### Calculated mean nearest-neighbour distance, density and lattice parameter c of crystals of space group P31m

Below are 6 crystals of space group P31m. Their mean nearest-neighbour distance, density and lattice parameter c were computed at the PBE+D4 level with CP2K.

| crystal | mean nearest-neighbour distance (Å) | density (g/cm³) | c (Å) |
|---|---|---|---|
| Li4CS6O | 2.0421 | 2.26 | 6.66 |
| AlGa2In3P6 | 2.4086 | 4.21 | 6.62 |
| AlGa2In3As6 | 2.5099 | 5.16 | 6.88 |
| AlGa3In2Sb6 | 2.6881 | 5.33 | 7.32 |
| AlGa2In3Sb6 | 2.7147 | 5.35 | 7.41 |
| AlGa2In3N6 | 1.9734 | 6.12 | 5.52 |

For AlGa2In3N6 the density is 6.12 g/cm³, the highest value in the table. For Li4CS6O it is 2.26 g/cm³, the lowest value. We look for a trend between the density and the mean nearest-neighbour distance. This table shows none.